The table below lists the density of states near the Fermi level and density of 6 crystals that contain germanium, all calculated with GFN1-xTB in tblite.

```
crystal	structure	DOS within 0.2 eV of the Fermi level (states/eV per atom)	density (g/cm³)
Ge7Sn	Pmm2	0.0	5.17
SiGe8C	Imm2	0.1	4.78
GeC7	P-6m2	0.1	2.85
SiGe4C3	P3m1	0.2	4.74
Si3Ge2PbC2	Cmm2	0.3	5.54
TaSi3Ge4	Amm2	0.8	5.07
```

As far as this table goes, the density and the density of states near the Fermi level seem to be unrelated. With a density of 5.17 g/cm³, Ge7Sn nearly matches TaSi3Ge4 at 5.07 g/cm³, yet the two part company on density of states near the Fermi level, with 0.0 states/eV per atom and 0.8 states/eV per atom.